### Calculated distance to the site's neighbours and density of states near the Fermi level for point defects in crystals that contain niobium

I ran PBE calculations in CP2K for 17 point defects in crystals that contain niobium. The table gives their distance to the site's neighbours and density of states near the Fermi level.

```
crystal     crystal structure                                              defect  mean distance to neighbours (Å)  DOS within 0.4 eV of the Fermi level (states/eV per atom)
Nb3Al                   Pm-3n                                            12.5% Mg                             2.98                                                       1.29
NbNiSi           half-Heusler                                              25% Co                             2.44                                                       0.70
TiNbN2                   P3m1                                               25% C                             2.03                                                       0.67
NbSeS                       –                                     8.33% Br, sheet                             2.75                                                       0.61
ZrTi2NbSi4                 Pm                                            12.5% Ge                             2.67                                                       0.45
NbP                   WC type  12.5% Cr, +1.5% biaxial strain in the (0001) plane                             2.47                                                       0.38
NbMoS4                      –                                     16.7% Bi, sheet                             2.71                                                       0.37
TiTaNb4N6                P3m1                                             16.7% C                             2.20                                                       0.37
NbV2WSi8                 Pmmm                          Ti-doped, cell of 24 atoms                             2.64                                                       0.35
TiTaNb2N4                P3m1     25% C, +1.5% biaxial strain in the (0001) plane                             2.15                                                       0.34
Ta3NbN4                    Pm                                            16.7% Zr                             2.19                                                       0.32
NbC                    I4/mmm    12.5% S, +1.6% biaxial strain in the (001) plane                             2.45                                                       0.31
BaSrNb2O6               Fm-3m                           H-doped, cell of 30 atoms                             2.08                                                       0.31
TaNb3As2P2                 Cm                                               25% S                             2.56                                                       0.29
NbSb2                    C2/m                                             8.33% W                             2.94                                                       0.28
NbSbSe4                     –                                       25% Pb, sheet                             3.02                                                       0.26
TaNbAl6                  C2/m                                            8.33% Sn                             2.94                                                       0.26
```

I see no clear relation between distance to the site's neighbours and density of states near the Fermi level in this table.